The table below lists the longitudinal speed of sound and elastic constant C33 of 8 crystals of two elements, all calculated with PBEsol in the unnamed code.

```
crystal,longitudinal speed of sound (km/s),C33 (GPa)
MnB (I4_1/amd),8.628,581
ZrN (NiAs type),8.002,546
In2Rh (P4/mmm),4.437,223
NiSe (NiAs type),4.794,205
Ti5Ni3 (P4/mmm),5.956,175
ThAs2 (P4/nmm),4.215,132
FeBi2 (I4/mcm),3.096,128
Th2Zn (I4/mcm),3.244,107
```

There is a general tendency for the longitudinal speed of sound to be higher in crystals whose elastic constant C33 is higher. In2Rh and Ti5Ni3 go against this: In2Rh has the higher elastic constant C33 of the two (223 GPa against 175 GPa), yet its longitudinal speed of sound is lower (4.437 km/s against 5.956 km/s). The longitudinal speed of sound is highest for MnB, at 8.628 km/s, and lowest for FeBi2, at 3.096 km/s.